Here are calculated volumes per atom for 13 crystals that contain fluorine. The calculations were done with MACE-MPA-0 in MACE. The mean atomic mass column comes from the chemical formula alone.

| crystal | structure | mean atomic mass (u) | volume per atom (Å³) |
|---|---|---|---|
| PbIF | P4/nmm | 117.7 | 29.389 |
| Cs2IF | R-3m | 102.9 | 41.048 |
| Ag2F | CdI2 type | 78.2 | 15.378 |
| Cs2AuF4 | I4/mmm | 77.0 | 23.021 |
| Cs2ZnMoF6 | Fm-3m | 54.1 | 24.600 |
| Sn3PO4F3 | R3 | 46.2 | 18.672 |
| BaCaF4 | P4/mmm | 42.2 | 17.341 |
| MnAgF4 | P-43m | 39.8 | 18.362 |
| TiInF4 | P-43m | 39.8 | 22.302 |
| ZnF2 | P4_2/mnm | 34.5 | 12.278 |
| CoF2 | rutile | 32.3 | 12.445 |
| Cu3PO4F3 | R3 | 31.1 | 15.431 |
| LiMnF3 | P6_322 | 23.8 | 11.608 |

Where the volume per atom is larger, the mean atomic mass is usually higher too. One case against the trend: for TiInF4 the volume per atom is 22.302 Å³ and the mean atomic mass is 39.8 u, for Ag2F the volume per atom is 15.378 Å³ and the mean atomic mass is 78.2 u. The larger volume per atom here comes with the lower mean atomic mass. The largest volume per atom in the table belongs to Cs2IF (41.048 Å³), the smallest to LiMnF3 (11.608 Å³).

Calculations of this kind don't show whether all of these crystals can be made. Some of them exist only on paper.